### Table of formation energy and mean nearest-neighbour distance for crystals that contain nitrogen

The following table covers 11 crystals that contain nitrogen. The formation energy and mean nearest-neighbour distance given there were calculated in VASP with PBE+D3(BJ).

| crystal | structure | formation energy (eV/atom) | mean nearest-neighbour distance (Å) |
|---|---|---|---|
| TaMoBr2N2 | P-6m2 | -0.1161 | 2.36 |
| GaInAsN | R3m | -0.0925 | 2.14 |
| AlAgNCl | R3m | 0.1803 | 2.06 |
| AlAgNF | P3m1 | -0.2234 | 1.96 |
| Ga4PN3 | Pmm2 | 0.0690 | 1.92 |
| In3BN4 | Cmc2_1 | -0.0040 | 1.86 |
| AlPN2 | P-6m2 | -0.0076 | 1.81 |
| InB3P2N2 | P2_1/m | 0.0382 | 1.72 |
| InB7PN7 | Imm2 | 0.0969 | 1.58 |
| B3SbN4 | Imm2 | -0.0498 | 1.48 |
| LiH2N | Pccn | -0.5586 | 1.29 |

At 0.1803 eV/atom, the formation energy of AlAgNCl is the highest in the table. That of LiH2N, at -0.5586 eV/atom, is the lowest. There is no evident connection between the mean nearest-neighbour distance and the formation energy among these crystals. The mean formation energy is 0.0491 eV/atom for the 4 crystals that contain phosphorus, against -0.1234 eV/atom for the rest.